### Single layers: electron affinity and minimum direct gap

I calculated the electron affinity and minimum direct gap of 9 single layers with RPBE+D3, using VASP, and the table lists the results. The structures used here had been relaxed beforehand with PBE+D3(BJ), not with the method of the calculations themselves.

| crystal | electron affinity (eV) | minimum direct gap (eV) |
|---|---|---|
| LiBiCl4 | 4.3 | 3.30 |
| Bi2Te3 | 4.2 | 1.33 |
| BiSb3Te4Se2 | 4.1 | 1.02 |
| MgCdBr2Cl2 | 3.4 | 3.82 |
| ZnCdCl4 | 3.5 | 4.27 |
| SiGe2P3 | 3.8 | 1.83 |
| As2Se3 | 4.2 | 0.96 |
| BaSnF4 | 1.4 | 4.56 |
| ZnCdBr4 | 3.5 | 3.48 |

I see a general tendency for the electron affinity to be smaller in crystals whose minimum direct gap is larger. Compare LiBiCl4 and BiSb3Te4Se2. Although the minimum direct gap of LiBiCl4 (3.30 eV) is larger than that of BiSb3Te4Se2 (1.02 eV), the electron affinity of LiBiCl4 (4.3 eV) is larger than that of BiSb3Te4Se2 (4.1 eV). No crystal here exceeds the minimum direct gap of BaSnF4, which is 4.56 eV, and none falls below that of As2Se3, which is 0.96 eV. I compared the 3 crystals that contain cadmium with the remainder. Their mean minimum direct gap is 3.86 eV, that of the others 2.17 eV.